Computed values of work function and density of states near the Fermi level for films that contain tungsten

In the table that follows, 19 films that contain tungsten are listed together with their work function and density of states near the Fermi level, as calculated with PBEsol in VASP 6.6.1. The crystal structures had been relaxed beforehand with PBE.

\begin{tabular}{lrrrr}
\hline
crystal & crystal structure & film & work function (eV) & DOS within 0.2 eV of the Fermi level (states/eV per atom) \\
\hline
WMo3(0001) & R-3m & 5.5 Å & 4.142 & 1.109 \\
WMoN(110) & P2/m & 7.4 Å & 4.146 & 0.653 \\
WGe(001) & P2\_13 & 7.5 Å & 4.347 & 0.539 \\
WSi2(110) & I4/mmm & 6.9 Å & 4.418 & 0.714 \\
TaW2N3(10-10) & P-62c & 13.0 Å & 4.430 & 0.515 \\
Ta2WCN2(010) & Amm2 & 18.4 Å & 4.500 & 0.345 \\
WMoSi4(100) & C2/m & 3.9 Å & 4.508 & 1.145 \\
Tl2WCl6(111) & Fm-3m & 17.4 Å & 4.550 & 1.225 \\
WMo(010) & Cmmm & 4.5 Å & 4.555 & 1.007 \\
TaWMo(11-20) & P3m1 & 4.5 Å & 4.608 & 1.218 \\
TiW2(010) & Cmmm & 20.2 Å & 4.639 & 1.026 \\
NbW2Mo(010) & Imm2 & 6.8 Å & 4.808 & 0.998 \\
TaPtWSi2Ge(100) & – & 8 Å, Pt at the surface & 4.871 & 0.670 \\
WSiGe(001) & C2/m & 18.3 Å & 4.893 & 0.376 \\
W3Si5Ge(010) & Imm2 & 19.5 Å & 4.966 & 0.364 \\
WP2(010) & Cmc2\_1 & 5.6 Å & 5.053 & 0.806 \\
PtW2Si2Ge(110) & – & 9 Å, Pt at the surface & 5.070 & 0.658 \\
PtW(101) & P4/mmm & 11.4 Å & 5.324 & 0.970 \\
WO2(100) & rutile & 5.0 Å & 6.329 & 0.551 \\
\hline
\end{tabular}

When the entries are compared, no systematic connection is found between the work function and the density of states near the Fermi level. Of the crystals listed, 5 contain germanium. Their mean density of states near the Fermi level is 0.521 states/eV per atom, against 0.877 states/eV per atom for the others. The crystals WMo3(0001) and WMoN(110) have nearly the same work function (4.142 eV and 4.146 eV), yet their densities of states near the Fermi level differ clearly (1.109 states/eV per atom and 0.653 states/eV per atom).